Here I collect 6 films with (11-20) faces and give their mean nearest-neighbour distance, work function and density of states near the Fermi level, each calculated with PBE using GPAW.

| crystal | crystal structure | film | mean nearest-neighbour distance (Å) | work function (eV) | DOS within 0.2 eV of the Fermi level (states/eV per atom) |
|---|---|---|---|---|---|
| Zr3Hf2Ga(11-20) | – | 10 Å, Ga at the surface | 2.9769 | 3.59 | 1.272 |
| SrAlGe(11-20) | P-6m2 | 8.7 Å | 2.7927 | 3.73 | 0.522 |
| Sc2Al5(11-20) | – | 10 Å, Sc at the surface | 2.7820 | 3.39 | 0.938 |
| NaSn2As2(11-20) | R-3m | 8.1 Å | 2.7445 | 4.44 | 0.603 |
| TaWMo(11-20) | P3m1 | 4.5 Å | 2.5932 | 4.51 | 1.224 |
| MnB2(11-20) | P6/mmm | 6.0 Å | 1.8671 | 5.56 | 0.359 |

Of all the crystals here, MnB2(11-20) has the largest work function (5.56 eV), while Sc2Al5(11-20) has the smallest (3.39 eV). A larger mean nearest-neighbour distance usually goes with a smaller work function here. Zr3Hf2Ga(11-20) and Sc2Al5(11-20) go against this: with 2.9769 Å against 2.7820 Å, Zr3Hf2Ga(11-20) has the larger mean nearest-neighbour distance, while its work function (3.59 eV) is larger than that of Sc2Al5(11-20) (3.39 eV). In mean nearest-neighbour distance, Sc2Al5(11-20) and NaSn2As2(11-20) are nearly twins (2.7820 Å and 2.7445 Å). In work function they are not, with 3.39 eV for Sc2Al5(11-20) and 4.44 eV for NaSn2As2(11-20).